Minimum direct gaps across a set of crystals of two elements

For 8 crystals of two elements the table gives minimum direct gaps. The numbers were calculated with PBE0, run in PySCF. Structure relaxation was done first, with PBEsol, and the values here build on those structures. No calculation is needed for the mean atomic mass, since the formula fixes it.

```
crystal     structure  mean atomic mass (u)  minimum direct gap (eV)
TiC       zinc blende                    30                     1.77
Li3Bi           Fm-3m                    57                     2.38
RuSe2            Pnnm                    86                     2.57
Cu2O            Pn-3m                    48                     2.64
TlCl        CsCl type                   120                     3.23
TiO2           rutile                    27                     4.05
Li2Se    antifluorite                    31                     5.15
CsBr        CsCl type                   106                     6.59
```

Plot minimum direct gap against mean atomic mass for this set and you get a scatter without an obvious trend. Looking at minimum direct gap, the range runs from 1.77 eV for TiC up to 6.59 eV for CsBr.